Data on crystals of space group P4mm: Fermi velocity and density of states near the Fermi level

For 6 crystals of space group P4mm, the Fermi velocity and density of states near the Fermi level given here were obtained from HSE06 calculations carried out with the unnamed plane-wave code. The crystal structures used here had been relaxed beforehand with PBEsol. Unlike the other columns, the mean atomic mass is derived from the formula rather than calculated.

```
crystal   mean Fermi velocity (×10⁵ m/s)  DOS within 0.2 eV of the Fermi level (states/eV per atom)  mean atomic mass (u)
TaAlCoIr                            6.34                                                       0.44                   115
TaAlCoRu                            4.42                                                       0.33                    92
NiCu2Ag                             7.70                                                       0.32                    73
Cu2AgPt                            10.70                                                       0.25                   108
TaAlCoPt                            6.39                                                       0.22                   115
AlCu2Ag                            12.35                                                       0.22                    65
```

Among the entries, AlCu2Ag has the highest Fermi velocity at 12.35 ×10⁵ m/s, while TaAlCoRu has the lowest, at 4.42 ×10⁵ m/s. There is a general tendency for the density of states near the Fermi level to be lower in crystals whose Fermi velocity is higher. Cu2AgPt and TaAlCoPt go against this: Cu2AgPt has the higher Fermi velocity of the two (10.70 ×10⁵ m/s against 6.39 ×10⁵ m/s), yet its density of states near the Fermi level is higher (0.25 states/eV per atom against 0.22 states/eV per atom). Although the Fermi velocity of TaAlCoIr (6.34 ×10⁵ m/s) is almost equal to that of TaAlCoPt (6.39 ×10⁵ m/s), their densities of states near the Fermi level differ markedly, at 0.44 states/eV per atom and 0.22 states/eV per atom. The calculations do not establish that each of these crystals can be made, and some of them have so far existed only on paper.